Densities of states near the Fermi level for a set of crystals that contain tantalum

Calculations with r2SCAN in VASP 6.6.1 have given us the densities of states near the Fermi level of 7 crystals that contain tantalum, which are set out in the table below. All calculations start from structures that had previously been relaxed with PBEsol. The mean atomic mass depends only on the formula, so it is not an outcome of the calculations.

| crystal | structure | DOS within 0.2 eV of the Fermi level (states/eV per atom) | mean atomic mass (u) |
|---|---|---|---|
| TaNbW4 | F-43m | 0.883 | 168 |
| TaIr2Mo | P4/mmm | 0.644 | 165 |
| Ti2Ta2NiIr5 | P4mm | 0.843 | 148 |
| TaCu | Cmcm | 0.661 | 122 |
| TaN | P-62m | 0.084 | 97 |
| Ta2NbN3 | P-6m2 | 0.036 | 83 |
| Zr2HfTaSi4 | Pmmm | 0.449 | 82 |

Among these crystals, TaNbW4 has the highest density of states near the Fermi level, at 0.883 states/eV per atom, while Ta2NbN3 has the lowest, at 0.036 states/eV per atom. On the whole, crystals with a higher density of states near the Fermi level also tend to have a higher mean atomic mass, although the trend is not without exceptions. This tendency does not hold everywhere. Ti2Ta2NiIr5 has a higher density of states near the Fermi level than TaIr2Mo (0.843 states/eV per atom against 0.644 states/eV per atom), yet its mean atomic mass of 148 u is lower than the 165 u of TaIr2Mo.